### Crystals that contain calcium: calculated band gaps

For 11 crystals that contain calcium, the band gaps given below were obtained from PBE calculations performed in SIESTA 5.4.2. Before these calculations, all structures were relaxed with r2SCAN. The column for mean atomic mass is derived from the formula and does not depend on the calculations.

\begin{tabular}{lrr}
\hline
crystal & band gap (eV) & mean atomic mass (u) \\
\hline
SrCaHf2O6 (P4/mmm) & 3.7 & 58 \\
SrCaZr2O6 (P4/mmm) & 3.3 & 41 \\
SrCaZrTiO6 (F-43m) & 2.4 & 36 \\
SrCaTi2O6 (P4/mmm) & 1.9 & 32 \\
Ca2ScNbO6 (P4/mmm) & 1.4 & 31 \\
NaCa4AsO3 (P-6m2) & 0.9 & 34 \\
CaSi2 (I4\_1/amd) & 0.0 & 32 \\
SrCa3Si8 (C222) & 0.0 & 36 \\
Ca2TaBiO6 (P4/mmm) & 0.0 & 57 \\
SrCaNb2O6 (P4/mmm) & 0.0 & 41 \\
SrCaZrNbO6 (F-43m) & 0.0 & 41 \\
\hline
\end{tabular}

In this set, mean atomic mass and band gap do not appear to be related in any clear way. For SrCaTi2O6 1.9 eV, SrCaZr2O6 3.3 eV, SrCaHf2O6 3.7 eV, which differ only in one element taken down a group, the band gap grows steadily.